### Point defects in crystals that contain oxygen: gap between filled and empty levels and maximum atomic spin moment

We calculated the gap between filled and empty levels and maximum atomic spin moment of 10 point defects in crystals that contain oxygen with HSE03. The runs were done in VASP. The table shows the results. Relaxation of the structures was done earlier, with PBE.

```
crystal    crystal structure                                                              defect  gap between filled and empty levels (eV)  max. spin moment of an atom (μB)
Mg3ZnO4               P4/mmm  N-doped, +1.6% biaxial strain in the (001) plane, cell of 32 atoms                                      0.90                              0.38
WMoO6                   P4mm                                           V-doped, cell of 32 atoms                                      0.00                              0.11
Na5MnO4               Pmn2_1                                                             12.5% N                                      1.62                              3.63
SrTiO3                    Cm                   25% V, +0.75% biaxial strain in the (11-20) plane                                      2.21                              0.94
MgAl2O4                 Imma                                          Zn-doped, cell of 28 atoms                                      0.04                              0.18
Ta2O5                   Cmmm                                                               20% P                                      0.41                              0.37
Ti2VGeO8                Cmm2                   Ge-on-Ti antisite (site 1 of 2), cell of 24 atoms                                      2.53                              0.99
Zr2HfTiO8              P-42m                                                             12.5% N                                      2.49                              0.56
MgZnO2                   R3m                                          Mn-doped, cell of 28 atoms                                      2.13                              4.48
Mg5ZnO6                 C2/m                                           N-doped, cell of 24 atoms                                      0.00                              0.50
```

Crystals with a larger gap between filled and empty levels mostly have a larger maximum atomic spin moment. One exception is Zr2HfTiO8 with 12.5% N. It has a larger gap between filled and empty levels than Na5MnO4 with 12.5% N (2.49 eV against 1.62 eV), but a smaller maximum atomic spin moment (0.56 μB against 3.63 μB). The maximum atomic spin moment ranges from 0.11 μB for V-doped WMoO6 to 4.48 μB for Mn-doped MgZnO2.